## Minimum direct gaps in a set of crystals that contain tin

I calculated the minimum direct gaps of 9 crystals that contain tin with RS-DDH in the unnamed plane-wave code and list the results in the table below. Before these calculations, I relaxed the crystal structures with a different method, r2SCAN. The mean atomic mass in the table is not a result of the calculations but follows directly from each formula.

| crystal | structure | mean atomic mass (u) | minimum direct gap (eV) |
|---|---|---|---|
| GaAuSnS4 | I-4 | 73 | 1.844 |
| GaAgSnS4 | I-4 | 61 | 2.738 |
| BaSnO3 | cubic perovskite | 61 | 3.490 |
| LiGaSnS4 | I-4 | 46 | 3.751 |
| NaGaSnS4 | I-4 | 49 | 3.972 |
| Zn2SiSnO6 | R3 | 37 | 4.763 |
| Sc2GeSnO7 | Cm | 36 | 6.446 |
| Sc2TiSnO7 | Cm | 33 | 6.865 |
| Sc2SiSnO7 | Cm | 32 | 7.037 |

Of all entries, Sc2SiSnO7 has the largest minimum direct gap (7.037 eV) and GaAuSnS4 the smallest (1.844 eV). I observe a tendency for the minimum direct gap to decrease as the mean atomic mass increases, with some exceptions.

Compare NaGaSnS4 and LiGaSnS4. The mean atomic mass of NaGaSnS4 is higher (49 u against 46 u), but its minimum direct gap is larger (3.972 eV against 3.751 eV), contrary to the tendency. I find a mean minimum direct gap of 6.783 eV for the 3 crystals that contain scandium, and of 3.426 eV for all others.